### Calculated bulk modulus, transverse speed of sound, mean nearest-neighbour distance and elastic constant C33 of crystals that contain sodium

I ran SevenNet-l3i5 calculations in SevenNet for 10 crystals that contain sodium, and the table below gives the bulk modulus, transverse speed of sound, mean nearest-neighbour distance and elastic constant C33 that came out of them.

```json
[
  {"crystal": "NaEuTl2", "structure": "P4/mmm", "bulk modulus (GPa)": 23, "transverse speed of sound (km/s)": 1.038, "mean nearest-neighbour distance (Å)": 3.36, "C33 (GPa)": 34.1},
  {"crystal": "NaEuZn2", "structure": "P4/mmm", "bulk modulus (GPa)": 20, "transverse speed of sound (km/s)": 1.426, "mean nearest-neighbour distance (Å)": 3.20, "C33 (GPa)": 28.0},
  {"crystal": "NaAlSi", "structure": "P4/nmm", "bulk modulus (GPa)": 32, "transverse speed of sound (km/s)": 2.645, "mean nearest-neighbour distance (Å)": 2.76, "C33 (GPa)": 54.4},
  {"crystal": "NaTaP2", "structure": "R-3m", "bulk modulus (GPa)": 69, "transverse speed of sound (km/s)": 2.216, "mean nearest-neighbour distance (Å)": 2.62, "C33 (GPa)": 96.8},
  {"crystal": "Na2Pb6BiSbO12", "structure": "R-3", "bulk modulus (GPa)": 67, "transverse speed of sound (km/s)": 1.600, "mean nearest-neighbour distance (Å)": 2.21, "C33 (GPa)": 147.7},
  {"crystal": "NaAgO", "structure": "P4/mmm", "bulk modulus (GPa)": 53, "transverse speed of sound (km/s)": 2.320, "mean nearest-neighbour distance (Å)": 2.21, "C33 (GPa)": 241.3},
  {"crystal": "NaNb4O5F", "structure": "P4/mmm", "bulk modulus (GPa)": 148, "transverse speed of sound (km/s)": 3.198, "mean nearest-neighbour distance (Å)": 2.18, "C33 (GPa)": 195.8},
  {"crystal": "NaAlO2", "structure": "R-3m", "bulk modulus (GPa)": 141, "transverse speed of sound (km/s)": 5.002, "mean nearest-neighbour distance (Å)": 2.06, "C33 (GPa)": 274.6},
  {"crystal": "Na2TaNbO6", "structure": "R3", "bulk modulus (GPa)": 109, "transverse speed of sound (km/s)": 3.048, "mean nearest-neighbour distance (Å)": 2.03, "C33 (GPa)": 179.4},
  {"crystal": "NaYGe2O6", "structure": "P4/mmm", "bulk modulus (GPa)": 176, "transverse speed of sound (km/s)": 4.310, "mean nearest-neighbour distance (Å)": 2.03, "C33 (GPa)": 290.1}
]
```

The mean nearest-neighbour distance and the elastic constant C33 broadly run against each other here, so that a larger mean nearest-neighbour distance usually comes with a lower elastic constant C33. An example that does not follow the pattern is NaAgO, whose mean nearest-neighbour distance of 2.21 Å exceeds the 2.03 Å of Na2TaNbO6, while the elastic constant C33 of NaAgO (241.3 GPa) is higher than that of Na2TaNbO6 (179.4 GPa). If you separate out the 6 crystals that contain oxygen, their mean elastic constant C33 is 221.5 GPa, against 53.3 GPa for the remaining ones.